**Calculated values for films with (100) faces, electron affinity, minimum direct gap and ionisation energy**

This memo covers 7 films with (100) faces. Their electron affinity, minimum direct gap and ionisation energy come from LDA calculations run in PySCF and are given in the table that follows. Before these calculations, all structures had been relaxed with PBE.

```
crystal        crystal structure    film  electron affinity (eV)  minimum direct gap (eV)  ionisation energy (eV)
SnO2(100)                 rutile  12.1 Å                    7.44                    1.069                    8.51
Cs2SnCl6(100)              Fm-3m   3.8 Å                    4.39                    2.777                    7.15
GeSnO4(100)                 Cmmm   9.8 Å                    7.84                    0.338                    8.17
Al2SeS(100)               Pmn2_1   7.5 Å                    4.50                    1.608                    5.93
CsPbBr3(100)              I4/mcm  12.5 Å                    4.11                    2.202                    6.31
Sn2SeS(100)               Pmn2_1   6.2 Å                    4.62                    0.974                    5.45
Si2GeN4(100)              P2_1/m  13.5 Å                    6.37                    1.472                    7.37
```

Of the crystals listed, Cs2SnCl6(100) has the largest minimum direct gap (2.777 eV) and GeSnO4(100) has the smallest minimum direct gap (0.338 eV). Sorting by minimum direct gap and by electron affinity gives broadly opposite orders, since crystals with a larger minimum direct gap tend to have a smaller electron affinity. When SnO2(100) and Sn2SeS(100) are compared, the tendency is reversed: SnO2(100) has the larger minimum direct gap, 1.069 eV against 0.974 eV, yet its electron affinity is larger, 7.44 eV against 4.62 eV.